## Calculated outward shift of the neighbours, maximum shift of a host atom and defect formation energy of bismuth vacancies in crystals that contain tellurium

Using MACE with MACE-MPA-0, the outward shift of the neighbours, maximum shift of a host atom and defect formation energy were calculated for 6 bismuth vacancies in crystals that contain tellurium, and the results are collected below.

<table>
<tr><th>crystal</th><th>crystal structure</th><th>defect</th><th>mean outward shift of neighbours (Å)</th><th>max. shift of a host atom (Å)</th><th>defect formation energy (eV)</th></tr>
<tr><td>CuBiTeO</td><td>P4/nmm</td><td>Bi vacancy, cell of 31 atoms</td><td>0.23</td><td>0.23</td><td>0.25</td></tr>
<tr><td>GeBi2Te2Se2</td><td>–</td><td>Bi vacancy (next to 3 Se and 3 Te), sheet, cell of 27 atoms</td><td>−0.04</td><td>0.55</td><td>1.06</td></tr>
<tr><td>PbBi2Te4</td><td>–</td><td>Bi vacancy, sheet, cell of 27 atoms</td><td>0.20</td><td>0.94</td><td>1.72</td></tr>
<tr><td>BiSbTe3</td><td>–</td><td>Bi vacancy, sheet, cell of 19 atoms</td><td>0.02</td><td>1.73</td><td>1.75</td></tr>
<tr><td>InBi2SbTe6</td><td>–</td><td>Bi vacancy (site 1 of 2), sheet, cell of 19 atoms</td><td>−0.01</td><td>1.67</td><td>1.77</td></tr>
<tr><td>BiSbTe2Se</td><td>–</td><td>Bi vacancy, sheet, cell of 19 atoms</td><td>0.08</td><td>1.83</td><td>1.79</td></tr>
</table>

In terms of maximum shift of a host atom, the Bi vacancy in BiSbTe2Se (1.83 Å) and the Bi vacancy in CuBiTeO (0.23 Å) mark the two ends of the range. Crystals with a larger maximum shift of a host atom tend to have a higher defect formation energy as well. The tendency does not hold for the Bi vacancy in BiSbTe3 and the Bi vacancy in InBi2SbTe6. Although the Bi vacancy in BiSbTe3 has a larger maximum shift of a host atom (1.73 Å, against 1.67 Å for the Bi vacancy in InBi2SbTe6), its defect formation energy of 1.75 eV is lower than the 1.77 eV of the Bi vacancy in InBi2SbTe6. For the 3 crystals that contain antimony, the maximum shift of a host atom averages 1.74 Å. The remaining crystals average 0.57 Å. The defects considered are neutral. Their energies are given for exchange of atoms with the pure elements.